## Exercise: comparing elastic constant C13, elastic constant C33 and Young's modulus across crystals of space group P4/mmm

Here we look at 10 crystals of space group P4/mmm. Their elastic constant C13, elastic constant C33 and Young's modulus were calculated with EAM, using LAMMPS, and are collected in the table.

| crystal | C13 (GPa) | C33 (GPa) | Young's modulus (GPa) |
|---|---|---|---|
| Fe6AuPt | 136 | 165 | 112.1 |
| CoCuAg2 | 120 | 158 | 117.0 |
| Fe2NiCu | 122 | 154 | 121.9 |
| Fe4CoNi2Pt | 146 | 174 | 123.1 |
| Co3NiCu4 | 121 | 186 | 170.1 |
| Fe2Ni5Pt | 154 | 203 | 170.3 |
| Fe6NiCu | 137 | 193 | 170.7 |
| Co2NiCu3 | 120 | 187 | 172.4 |
| Ni7Au | 141 | 217 | 178.4 |
| NiCu | 116 | 198 | 190.9 |

- Looking down the Young's modulus column, the largest value belongs to NiCu (190.9 GPa) and the smallest to Fe6AuPt (112.1 GPa).
- Crystals with a higher Young's modulus mostly have a higher elastic constant C33 as well.
- Not every pair follows this. Although Fe2NiCu has a higher Young's modulus than Fe6AuPt (121.9 GPa against 112.1 GPa), its elastic constant C33 is lower (154 GPa against 165 GPa).
- The 5 crystals that contain iron have a mean Young's modulus of 139.6 GPa. The others have a mean of 165.8 GPa.